Listed are 9 crystals of space group P4/mmm that contain bromine with their densities, as calculated by PBEsol in VASP. The mean atomic mass follows directly from the formula of each crystal and is not a calculated result.

| crystal | mean atomic mass (u) | density (g/cm³) |
|---|---|---|
| LuPbBr5 | 111.67 | 6.82 |
| KSnBr5 | 79.62 | 4.57 |
| ScPbBr5 | 93.10 | 5.80 |
| AuSbBr4 | 106.39 | 6.45 |
| ScTlBr4 | 94.83 | 5.35 |
| SrHfBr6 | 93.19 | 6.06 |
| CaScBr5 | 69.22 | 4.50 |
| Si3Br | 41.04 | 3.94 |
| MgTlBr5 | 89.74 | 5.49 |

For LuPbBr5, a density of 6.82 g/cm³ is obtained, the highest in the table. The lowest, 3.94 g/cm³, is obtained for Si3Br. Crystals with a higher density tend to have a higher mean atomic mass as well, though not without exceptions. One departure from this is found for ScPbBr5 compared with ScTlBr4. The density is higher for ScPbBr5 (5.80 g/cm³ against 5.35 g/cm³), but the mean atomic mass is lower (93.10 u against 94.83 u). Since density equals mean atomic mass over volume per atom, the larger volume per atom of ScTlBr4 (29.44 Å³, compared with 26.65 Å³ for ScPbBr5) makes it the less dense crystal, even though its atoms are heavier.